# Density and mean nearest-neighbour distance for crystals of space group P-6m2 that contain nitrogen

The table below gives the density and mean nearest-neighbour distance of 9 crystals of space group P-6m2 that contain nitrogen, which I calculated with optB88-vdW in CP2K. Note on the table: the mean atomic mass is taken from the formula and is not a calculated quantity.

```
crystal	mean atomic mass (u)	density (g/cm³)	mean nearest-neighbour distance (Å)
B2SbN	39.3	4.035	1.94
NbMoN2	54.2	8.395	2.21
ZrHfN2	74.4	10.435	2.27
TaNbCN	75.0	11.000	2.24
B2PN	16.7	2.225	1.69
Ga2PN	46.1	3.686	2.11
ZnSi4PbN2	51.6	5.066	2.29
TiNbN2	42.2	6.866	2.17
B2AsN	27.6	3.373	1.76
```

I see a general tendency for mean atomic mass and density to increase together. Ga2PN and B2SbN go against this: Ga2PN has the higher mean atomic mass of the two (46.1 u against 39.3 u), yet its density is lower (3.686 g/cm³ against 4.035 g/cm³). The volume per atom of Ga2PN is 20.8 Å³, compared with 16.2 Å³ for B2SbN. Since density is mass per volume, this extra room more than makes up for the heavier atoms of Ga2PN, and Ga2PN ends up the less dense of the two. At the top end of density is TaNbCN with 11.000 g/cm³. At the bottom end is B2PN with 2.225 g/cm³.